Calculated minimum direct gaps are given for 9 crystals that contain iron. The calculations used LDA and were run in GPAW 26.7.0. All calculations used geometries relaxed beforehand with PBEsol. Unlike the other columns, the mean atomic mass is obtained from the formula and not computed.

```json
[
  {"crystal": "FeS2 (Pnnm)", "minimum direct gap (eV)": 1.2, "mean atomic mass (u)": 39.99},
  {"crystal": "FeAsCl (Pmn2_1)", "minimum direct gap (eV)": 0.4, "mean atomic mass (u)": 55.41},
  {"crystal": "BaFe2SnO6 (R3)", "minimum direct gap (eV)": 0.3, "mean atomic mass (u)": 46.37},
  {"crystal": "ScFe2BiO6 (R3)", "minimum direct gap (eV)": 0.6, "mean atomic mass (u)": 46.16},
  {"crystal": "FeSbS (P2_1/c)", "minimum direct gap (eV)": 0.7, "mean atomic mass (u)": 69.89},
  {"crystal": "AlFe2BiO6 (R3)", "minimum direct gap (eV)": 0.3, "mean atomic mass (u)": 44.36},
  {"crystal": "FeSbTe (P2_1/c)", "minimum direct gap (eV)": 0.5, "mean atomic mass (u)": 101.73},
  {"crystal": "FeSe2 (Pnnm)", "minimum direct gap (eV)": 0.8, "mean atomic mass (u)": 71.26},
  {"crystal": "FeAs2 (Pnnm)", "minimum direct gap (eV)": 0.4, "mean atomic mass (u)": 68.56}
]
```

Sorting the crystals by mean atomic mass gives no systematic ordering of the minimum direct gap. Splitting the table by whether the crystals contain oxygen gives mean minimum direct gaps of 0.4 eV for those 3 crystals and 0.7 eV for the others.